# Table of densities: crystals that contain oxygen

The table lists the densities of 10 crystals that contain oxygen, calculated with r2SCAN in VASP. Unlike the other columns, the mean atomic mass is fixed by the formula.

```
crystal      structure  density (g/cm³)  mean atomic mass (u)
VO2             P2_1/c              5.0                  27.6
ScPb2BiO6         Amm2              8.6                  76.4
MgFe4NiO8          R3m              4.8                  31.0
NaIO3              R3m              3.7                  39.6
ScPO4             Cmmm              4.0                  23.3
Ti2SnPbO6       P4/mmm              7.1                  51.8
La4ZrSi2O12        R-3              6.6                  47.1
Hf2SiSnO8         Cmmm              7.9                  52.6
Bi2TeO2         I4/mmm              9.4                 115.5
RbKAl2Ge2O8         P3              3.4                  32.3
```

The highest density belongs to Bi2TeO2 (9.4 g/cm³), the lowest to RbKAl2Ge2O8 (3.4 g/cm³). The mean atomic mass mostly rises with the density: a higher density tends to come with a higher mean atomic mass. VO2 goes against this: its density is higher than that of NaIO3 (5.0 g/cm³ against 3.7 g/cm³), yet its mean atomic mass is lower (27.6 u against 39.6 u). NaIO3 has heavier atoms than VO2, yet is less dense. The reason is the room they take up, 17.593 Å³ per atom against 9.169 Å³. A further exception concerns ScPO4 and RbKAl2Ge2O8. Although the density of ScPO4 is higher (4.0 g/cm³ against 3.4 g/cm³), its mean atomic mass is lower (23.3 u against 32.3 u). Although the atoms of RbKAl2Ge2O8 are heavier, its volume per atom of 15.820 Å³, against 9.566 Å³ for ScPO4, makes it the less dense of the two.